# On the maximum zone-centre phonon frequency without LO shift, minimum optical phonon frequency, density and band gap of crystals of space group C2/m that contain oxygen

Set out below are the maximum zone-centre phonon frequency without LO shift, minimum optical phonon frequency, density and band gap of 7 crystals of space group C2/m that contain oxygen. Every value was calculated with the unnamed code, using r2SCAN.

| crystal | max. phonon at Γ, no LO shift (cm⁻¹) | min. optical phonon at Γ (cm⁻¹) | density (g/cm³) | band gap (eV) |
|---|---|---|---|---|
| ThTi2O6 | 763.2 | 113.5 | 6.07 | 3.438 |
| GaIn2Cu3O6 | 690.1 | 61.0 | 6.39 | 0.787 |
| Ba2Nb2O7 | 890.2 | 56.3 | 4.23 | 4.811 |
| Tl2CuAuO2 | 622.3 | 43.9 | 8.86 | 0.977 |
| WPb2O5 | 945.7 | 32.3 | 7.98 | 3.357 |
| InAu7O4 | 581.3 | 11.2 | 11.60 | 0.683 |
| Mg2As2O7 | 1007.5 | −82.7 | 3.97 | 4.308 |

No crystal in the table exceeds InAu7O4 in density (11.60 g/cm³), and none falls below Mg2As2O7 (3.97 g/cm³). The density and the band gap broadly move in opposite directions: where the one is higher, the other is usually smaller. The tendency does not hold for Ba2Nb2O7 and Mg2As2O7. Although the density of Ba2Nb2O7 is higher (4.23 g/cm³ as against 3.97 g/cm³), its band gap of 4.811 eV is larger than the 4.308 eV of Mg2As2O7.

As is customary, imaginary phonon frequencies appear in the table as negative numbers. Any such value indicates that the structure in question is not stable as it stands.